### Values of density of states near the Fermi level and substitution energy for nitrogen-doped crystals

The table below holds the density of states near the Fermi level and substitution energy of 11 nitrogen-doped crystals. All values were calculated with r2SCAN in VASP 6.6.1.

| crystal | crystal structure | defect | DOS within 0.4 eV of the Fermi level (states/eV per atom) | substitution energy (eV) |
|---|---|---|---|---|
| TiNbC2 | R-3m | N-doped, cell of 28 atoms | 0.313 | -1.50 |
| ScS | rock salt | N-doped, cell of 32 atoms | 0.508 | 0.45 |
| SrPd3O4 | Pm-3n | N-doped, cell of 32 atoms | 0.284 | 3.22 |
| Si2Ge2SnC | Cm | N-doped, cell of 36 atoms | 0.118 | -1.22 |
| Ti2O | CdI2 type | N-doped, cell of 27 atoms | 0.359 | 1.51 |
| Zr5Al2C3 | R-3m | N-doped, cell of 30 atoms | 0.289 | -2.03 |
| TiC | rock salt | N-doped, cell of 32 atoms | 0.144 | -2.31 |
| Ge7Pb | Pmm2 | N-doped, cell of 32 atoms | 0.123 | 1.64 |
| Ge3Sn2C | P3m1 | N-doped, cell of 24 atoms | 0.161 | -0.69 |
| Si2GeSnC2 | P3m1 | N-doped, cell of 36 atoms | 0.158 | -0.12 |
| CdO | rock salt | N-doped, cell of 32 atoms | 0.283 | 4.85 |

No evident pattern links the density of states near the Fermi level to the substitution energy among these crystals. The defects carry no charge, and their energies assume exchange of atoms with the pure elements.